**Data on crystals that contain nickel: density and volume per atom**

The following data cover 15 crystals that contain nickel. Their density and volume per atom were calculated with PBE, using the unnamed code. The mean atomic mass requires no calculation, being determined by the formula.

| crystal | structure | density (g/cm³) | mean atomic mass (u) | volume per atom (Å³) |
|---|---|---|---|---|
| La7Ni3 | P6_3mc | 6.6 | 115 | 28.68 |
| In2Ni | I4/mcm | 8.4 | 96 | 19.11 |
| MnFeCo2Ni2Pt2 | P4mm | 12.1 | 92 | 12.60 |
| Ni3Cu2AgSn2 | Cmmm | 9.3 | 81 | 14.48 |
| LaNiSi | I4_1md | 6.1 | 75 | 20.52 |
| NiPd2PtSi4 | Pm | 8.3 | 72 | 14.47 |
| Ni3IrSi2Ge2 | I4mm | 9.0 | 71 | 13.15 |
| Mn2NiPd | P4/mmm | 8.6 | 69 | 13.32 |
| Al5In4Ni6 | R3 | 6.6 | 63 | 15.83 |
| Co2NiPdP2 | P-62m | 8.1 | 57 | 11.81 |
| Fe5Co2Ni3 | P4/mmm | 8.4 | 57 | 11.34 |
| NiMoP2 | P6_3/mmc | 6.6 | 54 | 13.57 |
| Fe14CoNiN4 | I4/mmm | 7.4 | 48 | 10.77 |
| CoNi2Si6 | Immm | 4.9 | 38 | 13.09 |
| Ti2MnNiO6 | R3 | 4.8 | 31 | 10.61 |

Crystals with a higher mean atomic mass tend to have a larger volume per atom as well. The tendency does not hold for MnFeCo2Ni2Pt2 and Al5In4Ni6. Here the crystal with the higher mean atomic mass, MnFeCo2Ni2Pt2 (92 u against 63 u), has the smaller volume per atom (12.60 Å³ against 15.83 Å³). The largest volume per atom in the table belongs to La7Ni3, at 28.68 Å³, and the smallest to Ti2MnNiO6, at 10.61 Å³. The mean volume per atom is 11.92 Å³ for the 5 crystals that contain cobalt and 16.37 Å³ for the remainder.

These results say nothing about whether each crystal can be synthesised, and some of the structures exist only in theory.